**Density of states near the Fermi level and work function calculated for films with (11-20) faces that contain silicon**

For 14 films with (11-20) faces that contain silicon, the density of states near the Fermi level and work function were calculated with r2SCAN, using VASP. The results are given in the table below. The crystal structures had been relaxed with PBEsol before these calculations were run.

\begin{tabular}{lrrrr}
\hline
crystal & crystal structure & film & DOS within 0.2 eV of the Fermi level (states/eV per atom) & work function (eV) \\
\hline
SnGeSiC(11-20) & P3m1 & 5.6 Å & 0.23 & 5.05 \\
Si4GeC(11-20) & P3m1 & 7.3 Å & 0.17 & 4.96 \\
NiPd2IrSi2(11-20) & P3m1 & 4.0 Å & 0.66 & 4.80 \\
MoSi3C4(11-20) & P3m1 & 7.7 Å & 0.28 & 4.72 \\
NiPdSi(11-20) & P3m1 & 5.9 Å & 0.54 & 4.70 \\
TaSi3C4(11-20) & P3m1 & 4.7 Å & 0.17 & 4.67 \\
CoNiSi2Ge2(11-20) & R3m & 3.9 Å & 0.45 & 4.65 \\
Si2GeC(11-20) & R3m & 10.1 Å & 0.25 & 4.57 \\
HfTiSi2(11-20) & R-3m & 7.6 Å & 0.76 & 4.31 \\
NbSi2C3(11-20) & P3m1 & 7.9 Å & 0.20 & 4.17 \\
CaSi2(11-20) & – & 8 Å, Ca at the surface & 0.30 & 3.90 \\
NbSiC2(11-20) & P6\_3mc & 8.0 Å & 0.34 & 3.78 \\
SrCaSi4(11-20) & – & 8 Å, Sr at the surface & 0.32 & 3.36 \\
BaSi2(11-20) & P6/mmm & 8.2 Å & 0.28 & 3.14 \\
\hline
\end{tabular}

The mean density of states near the Fermi level is 0.55 states/eV per atom for the 3 crystals that contain nickel, and 0.30 states/eV per atom for all the others. In this table, the density of states near the Fermi level and the work function show no clear relation to each other.